Calculated density of states near the Fermi level, mean nearest-neighbour distance, work function and surface energy of films that contain silver

This table contains calculated values of density of states near the Fermi level, mean nearest-neighbour distance, work function and surface energy for 11 films that contain silver. All calculations were done in GPAW 26.7.0 using PBE.

```
crystal,crystal structure,film,DOS within 0.2 eV of the Fermi level (states/eV per atom),mean nearest-neighbour distance (Å),work function (eV),surface energy (J/m²)
CoAgAs4(010),P2_1/c,12.0 Å,0.37,2.3529,4.67,0.482
Li2Ag(11-20),R3m,7.4 Å,0.43,2.6844,2.85,0.532
AgAs2(001),Pnnm,11.3 Å,0.33,2.5351,4.18,0.584
CuAg2Sn(010),P2_1/m,4.6 Å,0.46,2.7500,4.35,0.657
LiInAg2(110),Heusler,9.4 Å,0.33,2.8101,3.96,0.662
YInAg(110),I4mm,9.9 Å,0.64,2.9978,3.51,0.666
Li2AgSn(110),F-43m,9.3 Å,0.40,2.7471,4.13,0.682
Al3Ag(010),C2/m,4.4 Å,0.35,2.7723,4.24,0.893
Y3Ag2(100),P4/mbm,4.2 Å,1.44,2.9966,3.27,1.048
TiAlAgRu(110),F-43m,6.6 Å,0.76,2.6296,4.37,1.504
Fe2CoAg(110),Pmmm,8.6 Å,1.03,2.4746,4.67,1.558
```

- YInAg(110) has the largest mean nearest-neighbour distance (2.9978 Å) and CoAgAs4(010) the smallest (2.3529 Å).
- Crystals with a larger mean nearest-neighbour distance mostly have a smaller work function.
- LiInAg2(110) has a larger mean nearest-neighbour distance than Li2Ag(11-20) (2.8101 Å against 2.6844 Å), but its work function is larger (3.96 eV against 2.85 eV).